**Crystals of space group I-4m2 that contain oxygen: band gap and density**

The table lists band gap and density for 10 crystals of space group I-4m2 that contain oxygen, calculated with PBE in VASP 6.6.1. It is worth remembering that PBE usually overestimates volumes slightly, and the densities therefore come out slightly low.

```
crystal    band gap (eV)  density (g/cm³)
Li2TiPbO4          0.374            5.438
ZrHfTi2O8          3.388            5.484
NbAlSi2O8          3.090            4.231
ZrTi2GeO8          1.705            4.451
MgZn2O3            1.392            4.564
TiCu2PbO4          0.000            6.993
TaSi2SbO8          1.043            5.860
K2TiPbO4           0.908            5.158
NbInO4             1.877            5.172
Na2LaLuO4          3.487            5.971
```

The highest density in the table belongs to TiCu2PbO4 (6.993 g/cm³), the lowest to NbAlSi2O8 (4.231 g/cm³). The density and the band gap vary largely independently of one another across the table.